### Transverse speed of sound, bulk modulus and volume per atom computed for crystals of space group P3m1

For 12 crystals of space group P3m1, the table gives the transverse speed of sound, bulk modulus and volume per atom as calculated in the chgnet package at the CHGNet 0.3.0 level.

```
crystal,transverse speed of sound (km/s),bulk modulus (GPa),volume per atom (Å³)
MgCoO2,2.713,91.7,12.26
ZnGeN2,2.685,115.1,12.01
GaInN2,2.522,126.6,13.81
MgZn4CdO6,2.390,105.8,13.11
MgCo2O3,2.248,96.8,12.27
Si2Sn,2.129,64.6,25.23
ZnSnN2,2.112,98.3,14.08
MgCuO2,2.081,100.6,11.87
Al2BAs3,1.735,63.3,19.85
MgCd2O3,1.610,87.7,15.52
InAlSb2,0.721,30.3,33.16
GaInAs2,0.687,42.7,26.64
```

The bulk modulus and the volume per atom tend to move in opposite directions: a higher bulk modulus usually comes with a smaller volume per atom. GaInN2 and MgCoO2 go against this tendency. GaInN2 has the higher bulk modulus (126.6 GPa against 91.7 GPa), yet its volume per atom is larger: 13.81 Å³ against 12.26 Å³. The 3 crystals that contain nitrogen have a mean bulk modulus of 113.3 GPa, the others a mean of 75.9 GPa.